The table lists 13 sheets that contain chlorine with their band gap and mean nearest-neighbour distance. I calculated all values with LDA in GPAW 26.7.0.

\begin{tabular}{lrrr}
\hline
crystal & form & band gap (eV) & mean nearest-neighbour distance (Å) \\
\hline
PbCl2 & single layer & 2.8 & 2.85 \\
NbBiCl & 3 layers & 0.0 & 2.65 \\
CdCl2 & single layer & 4.0 & 2.59 \\
ZrCl2 & single layer & 0.5 & 2.56 \\
ZnCd3Cl8 & single layer & 4.0 & 2.51 \\
Mg3ICl5 & single layer & 4.9 & 2.51 \\
TaInPCl & single layer & 0.0 & 2.48 \\
InCuAsCl & single layer & 0.0 & 2.46 \\
Nb3Cl8 & single layer & 0.0 & 2.43 \\
ScCuAsCl & single layer & 0.0 & 2.42 \\
GaCuAsCl & single layer & 0.0 & 2.38 \\
CuCl & single layer & 1.4 & 2.30 \\
AlCl3 & single layer & 5.4 & 2.30 \\
\hline
\end{tabular}

The band gap does not follow the mean nearest-neighbour distance in any clear way here.